Listed here are 9 crystals with the Heusler structure that contain antimony together with their lattice parameter a and maximum zone-centre phonon frequency without LO shift, which were computed with MACE-MPA-0 using MACE 0.3.16. The mean atomic mass is fixed by the formula of each crystal and is therefore not a calculated quantity.

| crystal | a (Å) | mean atomic mass (u) | max. phonon at Γ, no LO shift (cm⁻¹) |
|---|---|---|---|
| Li2CuSb | 6.350 | 49.80 | 316 |
| Li2AgSb | 6.553 | 60.88 | 289 |
| NaLi2Sb | 6.844 | 39.66 | 276 |
| LiAg2Sb | 6.738 | 86.11 | 239 |
| RbLi2Sb | 7.372 | 55.28 | 222 |
| CsLi2Sb | 7.629 | 67.14 | 197 |
| InNi2Sb | 6.401 | 88.49 | 141 |
| CuSnSb2 | 7.254 | 106.44 | 93 |
| Ba2AgSb | 8.433 | 126.07 | 90 |

The lattice parameter a is largest for Ba2AgSb, at 8.433 Å, and smallest for Li2CuSb, at 6.350 Å. There is a general tendency for the maximum zone-centre phonon frequency without LO shift to be lower in crystals whose lattice parameter a is larger. This is not without exceptions. NaLi2Sb, whose lattice parameter a of 6.844 Å is larger than that of InNi2Sb (6.401 Å), has a maximum zone-centre phonon frequency without LO shift of 276 cm⁻¹, which is higher than the 141 cm⁻¹ of InNi2Sb. A further exception concerns CsLi2Sb and CuSnSb2: CsLi2Sb has the larger lattice parameter a of the two, 7.629 Å against 7.254 Å, yet its maximum zone-centre phonon frequency without LO shift is higher than that of CuSnSb2, with 197 cm⁻¹ compared with 93 cm⁻¹.